Calculated values of density of states near the Fermi level and work function across films with (10-10) faces

For 17 films with (10-10) faces, we report the density of states near the Fermi level and work function as obtained from calculations with PBEsol, run in VASP 6.6.1.

```
crystal             crystal structure                     film  DOS within 0.2 eV of the Fermi level (states/eV per atom)  work function (eV)
NiRu(10-10)                      R-3m                    3.7 Å                                                       2.04               4.820
Ti2Ga(10-10)                 P6_3/mmc                   15.5 Å                                                       1.42               3.927
Zr(10-10)                           –  11 Å, Zr at the surface                                                       1.41               3.884
NiAg(10-10)                      R-3m                    4.7 Å                                                       1.39               4.838
Hf(10-10)                         hcp                   10.9 Å                                                       1.26               3.982
InNi3(10-10)                 P6_3/mmc                   13.7 Å                                                       1.10               4.500
TaCu(10-10)                      R-3m                    4.8 Å                                                       0.87               4.323
Ti4Al2CN(10-10)                 P-3m1                   10.4 Å                                                       0.71               3.799
TaW6(10-10)                       R-3                   10.3 Å                                                       0.70               4.614
Ni3Te2S(10-10)                      –   10 Å, S at the surface                                                       0.66               5.320
ZnNiSn2(10-10)                  P-3m1                    7.2 Å                                                       0.65               4.291
ZrV2N3(10-10)                   P-3m1                   10.4 Å                                                       0.61               4.338
TiNb3Al2Ru6(10-10)              P-3m1                   11.3 Å                                                       0.58               4.025
NiTe2(10-10)                CdI2 type                   13.3 Å                                                       0.54               4.696
ZrTiN2(10-10)                    R-3m                    4.5 Å                                                       0.50               3.945
MgScPtSi(10-10)                P6_3mc                    7.5 Å                                                       0.45               3.342
Ge3C(10-10)                    P6_3mc                   12.5 Å                                                       0.25               4.758
```

No clear trend connects the density of states near the Fermi level with the work function here.